Crystals of space group C2/m and their calculated density, band gap and volume per atom

The following table holds calculated values. It gives the density, band gap and volume per atom for 6 crystals of space group C2/m. The calculations used rSCAN in VASP.

| crystal | density (g/cm³) | band gap (eV) | volume per atom (Å³) |
|---|---|---|---|
| Zr7NbN8 | 7.387 | 0.00 | 11.9 |
| Hf7NbN8 | 13.277 | 0.00 | 11.4 |
| Be5Al4Fe2 | 3.598 | 0.00 | 11.1 |
| In3Ag2Sn | 8.249 | 0.00 | 22.8 |
| Nb3CN2 | 7.928 | 0.00 | 11.1 |
| Pb2SeS | 7.851 | 0.64 | 27.8 |

Crystals with a larger band gap mostly have a larger volume per atom as well. Of the crystals in the table, 3 contain niobium. For these, the volume per atom averages 11.5 Å³. For the rest, it averages 20.6 Å³.